This table gives calculated values of the Poisson's ratio, longitudinal speed of sound, Debye temperature and effective hole mass for 8 crystals of space group Cmm2. All calculations were carried out with PBEsol in GPAW.

| crystal | Poisson's ratio | longitudinal speed of sound (km/s) | elastic Debye temperature (K) | hole mass (mₑ) |
|---|---|---|---|---|
| Si2GeSnO8 | 0.2558 | 8.89 | 801 | 1.372 |
| Ti2GeSnO8 | 0.2926 | 8.21 | 672 | 1.632 |
| Zr2GeSnO8 | 0.2961 | 7.61 | 599 | 1.846 |
| Hf2GeSnO8 | 0.2945 | 6.68 | 528 | 1.823 |
| Ba2TeS5 | 0.2198 | 4.09 | 277 | 0.696 |
| ZnIn2Se2S2 | 0.2785 | 3.77 | 238 | 0.304 |
| Zn3PbSe2S2 | 0.3748 | 3.40 | 180 | 0.713 |
| TaCu3As2I2 | 0.2454 | 2.94 | 195 | 0.422 |

The effective hole mass ranges from 0.304 mₑ for ZnIn2Se2S2 to 1.846 mₑ for Zr2GeSnO8. As the effective hole mass becomes larger, the longitudinal speed of sound mostly becomes higher too, with some exceptions.

Compare Zr2GeSnO8 with Si2GeSnO8: Zr2GeSnO8 has the larger effective hole mass (1.846 mₑ against 1.372 mₑ) but the lower longitudinal speed of sound (7.61 km/s against 8.89 km/s). The mean effective hole mass is 1.668 mₑ among the 4 crystals that contain germanium and 0.534 mₑ among the remainder. The effective hole mass does not change in one direction along the series Ti2GeSnO8 1.632 mₑ, Zr2GeSnO8 1.846 mₑ, Hf2GeSnO8 1.823 mₑ, even though only one element is replaced down its group.